# Table of density and lattice parameter a: crystals of the CsCl type that contain iron

Using GPAW 26.7.0, the density and lattice parameter a of 9 crystals of the CsCl type that contain iron were calculated with r2SCAN. The results are set out in the table below.

```
crystal,density (g/cm³),a (Å)
GaFe,8.11,2.95
FePd,9.53,3.05
FeRh,9.72,3.00
TiFe,6.75,2.94
FeNi,8.23,2.85
FeSi,6.75,2.74
FePt,14.56,3.06
FeAg,8.91,3.12
FeCo,8.29,2.84
```

Along FeNi 8.23 g/cm³, FePd 9.53 g/cm³, FePt 14.56 g/cm³, where one element moves down its group while the rest stay the same, the density increases step by step. Crystals with a larger lattice parameter a mostly have a higher density as well. Not every pair fits, however. For GaFe and FeCo the lattice parameter a is 2.95 Å and 2.84 Å, and the density is 8.11 g/cm³ and 8.29 g/cm³, so the larger lattice parameter a here goes with the lower density. FeAg and FeRh also run against the tendency. Although the lattice parameter a of FeAg is larger (3.12 Å, compared with 3.00 Å for FeRh), its density is lower, at 8.91 g/cm³ as opposed to 9.72 g/cm³.